The table lists change in volume per atom, maximum gap near the Fermi level and distance to the site's neighbours for 14 point defects in crystals that contain gallium, calculated with PBEsol in the unnamed plane-wave code.

| crystal | crystal structure | defect | change in volume (%) | max. gap near the Fermi level (eV) | mean distance to neighbours (Å) |
|---|---|---|---|---|---|
| GaP | zinc blende | 25% Na | 2.95 | 0.632 | 2.7527 |
| TaGaO4 | P2/c | 6.25% S | 4.51 | 2.199 | 2.3056 |
| GaIn3P4 | Amm2 | 12.5% Se | 3.18 | 0.236 | 2.6488 |
| Ca2Ga2O5 | Ima2 | 12.5% Cd | 1.89 | 2.440 | 2.1343 |
| GaN | zinc blende | As-doped, cell of 32 atoms | 2.13 | 1.091 | 2.1071 |
| Ga5As4P | Cm | Ge-doped, cell of 50 atoms | 0.03 | 0.636 | 2.4047 |
| GaAs | wurtzite | Li-doped, cell of 36 atoms | -0.26 | 0.452 | 2.4375 |
| GaAlP2 | P3m1 | 2.78% Se | 0.52 | 1.398 | 2.5191 |
| Ga4AsP3 | Amm2 | Ge-doped, cell of 32 atoms | 0.56 | 0.919 | 2.4139 |
| AlGaO3 | R32 | Zr-doped, cell of 40 atoms | 4.28 | 3.697 | 2.0910 |
| Sc2GaInN4 | R-3m | Sn-doped, cell of 32 atoms | 1.62 | 1.746 | 2.2102 |
| Al3GaO6 | Cm | N-doped, cell of 40 atoms | 0.58 | 3.176 | 1.9911 |
| Ga2AsP | Pmn2_1 | Te-doped, cell of 32 atoms | 3.19 | 0.816 | 2.6735 |
| GaAgO2 | Pna2_1 | Pb-doped, cell of 32 atoms | 2.90 | 0.841 | 2.1797 |

The largest distance to the site's neighbours in the table belongs to GaP with 25% Na (2.7527 Å), the smallest to N-doped Al3GaO6 (1.9911 Å). In general, where the maximum gap near the Fermi level is larger, the distance to the site's neighbours is smaller.

TaGaO4 with 6.25% S and As-doped GaN deviate from this tendency. TaGaO4 with 6.25% S has the larger maximum gap near the Fermi level of the two (2.199 eV against 1.091 eV), yet its distance to the site's neighbours is larger than that of As-doped GaN (2.3056 Å against 2.1071 Å). For the subset of 6 crystals that contain phosphorus, the average distance to the site's neighbours is 2.5688 Å. The complementary subset averages 2.1821 Å.